In the following table I have gathered the elastic constant C33 and maximum zone-centre phonon frequency without LO shift of 10 crystals of four elements, which were obtained from PET-OMAD-S calculations carried out in UPET. The mean atomic mass is included for comparison, and it is obtained from the chemical formula rather than from the calculations.

| crystal | mean atomic mass (u) | C33 (GPa) | max. phonon at Γ, no LO shift (cm⁻¹) |
|---|---|---|---|
| Ba2InPO6 (P4/mmm) | 52 | 185.8 | 1033.0 |
| Sr2ScNbO6 (P4/mmm) | 41 | 293.4 | 772.7 |
| VGaGeC (R3m) | 51 | 213.5 | 602.9 |
| Zn3CdHgS5 (R3m) | 67 | 127.4 | 332.9 |
| GaCdSbS4 (I-4) | 62 | 37.0 | 324.0 |
| Ca2TiGeAs4 (I-4) | 63 | 30.2 | 323.8 |
| Ba2ZrTiTe6 (P-3m1) | 118 | 69.6 | 243.1 |
| Ga2InSb2As (I-4m2) | 95 | 71.0 | 225.8 |
| CaHfAu2Sn4 (P4/mmm) | 136 | 109.4 | 215.4 |
| Cs2NaInI6 (P4/mmm) | 117 | 15.9 | 187.2 |

Crystals with a higher mean atomic mass tend to have a lower maximum zone-centre phonon frequency without LO shift, although this is a general tendency and not a strict rule. Ba2InPO6 does not follow this trend, however: its mean atomic mass is higher than that of Sr2ScNbO6 (52 u against 41 u), yet its maximum zone-centre phonon frequency without LO shift, 1033.0 cm⁻¹, is higher than the 772.7 cm⁻¹ of Sr2ScNbO6. With a mean atomic mass of 52 u, Ba2InPO6 is very close to VGaGeC at 51 u, yet the maximum zone-centre phonon frequency without LO shift of Ba2InPO6 is 1033.0 cm⁻¹ compared with 602.9 cm⁻¹ for VGaGeC. The two ends of the range of maximum zone-centre phonon frequency without LO shift are Ba2InPO6, with the highest maximum zone-centre phonon frequency without LO shift of 1033.0 cm⁻¹, and Cs2NaInI6, with the lowest maximum zone-centre phonon frequency without LO shift of 187.2 cm⁻¹.